**Calculated work function and density of states near the Fermi level of films with (0001) faces**

For 10 films with (0001) faces, I computed the work function and density of states near the Fermi level with GPAW 26.7.0 at the r2SCAN level, and the results are collected in the following table. All structures had first been relaxed using PBEsol.

```
crystal         crystal structure                     film  work function (eV)  DOS within 0.2 eV of the Fermi level (states/eV per atom)
TiTa(0001)                      –   9 Å, Ta at the surface                5.04                                                      1.664
Ti(0001)                        –   9 Å, Ti at the surface                4.60                                                      1.546
Pb(0001)                      hcp                    8.7 Å                4.10                                                      0.843
TaNbSi4(0001)                   –   9 Å, Ta at the surface                4.14                                                      0.707
TaVSi4(0001)                    –   8 Å, Ta at the surface                3.81                                                      0.675
Al(0001)                 P6_3/mmc                   16.5 Å                4.13                                                      0.399
In3Ni2(0001)                P-3m1                   15.8 Å                4.31                                                      0.315
Ag(0001)                      hcp                    9.5 Å                4.49                                                      0.288
AlGa2Pt2(0001)                  –  10 Å, Al at the surface                4.17                                                      0.186
Zn(0001)                      hcp                   21.6 Å                4.23                                                      0.171
```

The density of states near the Fermi level does not follow the work function in any evident way here. Of the crystals in the table, 3 contain tantalum. Their mean density of states near the Fermi level is 1.015 states/eV per atom, compared with 0.535 states/eV per atom for the remaining ones. Among these crystals, the density of states near the Fermi level reaches its maximum of 1.664 states/eV per atom for TiTa(0001) and its minimum of 0.171 states/eV per atom for Zn(0001).